Computed maximum shift of a host atom, outward shift of the neighbours and density of states near the Fermi level across point defects in crystals that contain sulfur

Below are 8 point defects in crystals that contain sulfur with their maximum shift of a host atom, outward shift of the neighbours and density of states near the Fermi level. Each value was computed in VASP at the r2SCAN+D3(BJ) level.

```
crystal     crystal structure                                                      defect  max. shift of a host atom (Å)  mean outward shift of neighbours (Å)  DOS within 0.4 eV of the Fermi level (states/eV per atom)
Ta2Mo2Se7S               P3m1         Ta vacancy (next to 3 S and 3 Se), cell of 35 atoms                          1.634                                  0.55                                                        0.3
Pt3TeSe4S                  Cm  Te-on-Pt antisite (next to 2 S and 4 Se), cell of 27 atoms                          0.329                                  0.22                                                        0.2
VMoS4                   P-6m2                                 V vacancy, cell of 23 atoms                          0.617                                  0.11                                                        0.2
NbWSe3S                  P3m1                          Se-on-S antisite, cell of 24 atoms                          0.091                                  0.08                                                        0.3
TiWSe2S2                P-6m2                           S-on-W antisite, cell of 24 atoms                          0.102                                  0.06                                                        0.5
Ta2WMoS8                 Pmm2                  Ta vacancy (site 1 of 2), cell of 23 atoms                          0.100                                  0.04                                                        0.4
HfNbS4                  P-3m1                         Hf-on-Nb antisite, cell of 24 atoms                          0.028                                  0.03                                                        0.3
ZrTaS4                   P2/m                         Ta-on-Zr antisite, cell of 24 atoms                          0.122                                 -0.06                                                        0.4
```

In most cases, where the outward shift of the neighbours is larger, the maximum shift of a host atom is larger. The trend fails for the Se-on-S antisite in NbWSe3S against the Ta-on-Zr antisite in ZrTaS4. Outward shift of the neighbours: 0.08 Å and -0.06 Å. Maximum shift of a host atom: 0.091 Å and 0.122 Å. The maximum shift of a host atom of the Se-on-S antisite in NbWSe3S is smaller despite the larger outward shift of the neighbours.